### Crystals that contain molybdenum compared by density, formation energy and volume per atom

Below are density, formation energy and volume per atom of 11 crystals that contain molybdenum. None of the values is measured. They were computed in Quantum ESPRESSO 7.5 with PBEsol. The mean atomic mass column needs no calculation. The formula alone fixes it.

| crystal | structure | density (g/cm³) | formation energy (eV/atom) | mean atomic mass (u) | volume per atom (Å³) |
|---|---|---|---|---|---|
| WMo2N3 | Cmc2_1 | 11.769 | -0.5653 | 70 | 9.824 |
| HfNb2MoN4 | Pmm2 | 10.225 | -1.2953 | 65 | 10.480 |
| ZrMoN2 | P-3m1 | 8.254 | -1.0469 | 54 | 10.822 |
| NaMoO3 | R-3c | 4.855 | -2.1135 | 33 | 11.419 |
| CaMoO3 | cubic perovskite | 5.111 | -2.4185 | 37 | 11.957 |
| MoP2 | C2/m | 6.123 | -0.6181 | 53 | 14.274 |
| ZrIr2MoSi2 | Pmn2_1 | 11.755 | -0.8735 | 105 | 14.780 |
| IrMo3 | Pm-3n | 13.252 | -0.0984 | 120 | 15.039 |
| W4Mo3 | Fmm2 | 15.638 | 0.0005 | 146 | 15.521 |
| W7Mo | P-4m2 | 18.081 | 0.0898 | 173 | 15.875 |
| Nb2Mo3 | I4/mmm | 9.789 | -0.0856 | 95 | 16.069 |

The formation energy spans from -2.4185 eV/atom for CaMoO3 to 0.0898 eV/atom for W7Mo. Sorting by mean atomic mass roughly sorts by formation energy too. The crystals with a higher mean atomic mass mostly show a higher formation energy. HfNb2MoN4 and MoP2 form an exception. HfNb2MoN4 has a higher mean atomic mass (65 u against 53 u). Its formation energy is lower all the same (-1.2953 eV/atom against -0.6181 eV/atom). ZrIr2MoSi2 and WMo2N3 form another exception. ZrIr2MoSi2 has the higher mean atomic mass, at 105 u against 70 u. Yet its formation energy is lower, at -0.8735 eV/atom against -0.5653 eV/atom. Of the crystals listed, 3 contain tungsten. On average, their formation energy is -0.1583 eV/atom. For the others it is -1.0687 eV/atom.